CP2K calculations at the PBE level supplied the change in volume per atom and maximum gap near the Fermi level of the 9 point defects in crystals that contain oxygen collected here.

```
crystal    crystal structure                                                             defect  change in volume (%)  max. gap near the Fermi level (eV)
LuY2ScO6                P3m1                                          F-doped, cell of 30 atoms                   1.1                                3.82
KScO2                   R-3m                                                           14.3% Hf                   0.3                                3.73
La2O3                  P-3m1                                         Cl-doped, cell of 30 atoms                   3.9                                3.53
YTaO4                   P2_1                                         Hf-doped, cell of 24 atoms                  -2.1                                3.41
Hf2GeSnO8               Immm                                         Sc-doped, cell of 36 atoms                   0.1                                1.83
SrTiO3      cubic perovskite                                         Rb-doped, cell of 40 atoms                   0.7                                1.80
WO3                     Cmcm                                                             25% Nb                   2.1                                1.60
Mg3CdO4               P4/mmm  Cl-doped, −1% biaxial strain in the (001) plane, cell of 32 atoms                  12.3                                0.48
W3MoO12                 Amm2                                          F-doped, cell of 32 atoms                  -0.9                                0.37
```

Of all the crystals listed, Cl-doped Mg3CdO4 has the largest change in volume per atom (12.3 %) and Hf-doped YTaO4 the smallest change in volume per atom (-2.1 %). Knowing the maximum gap near the Fermi level of a crystal here says little about its change in volume per atom.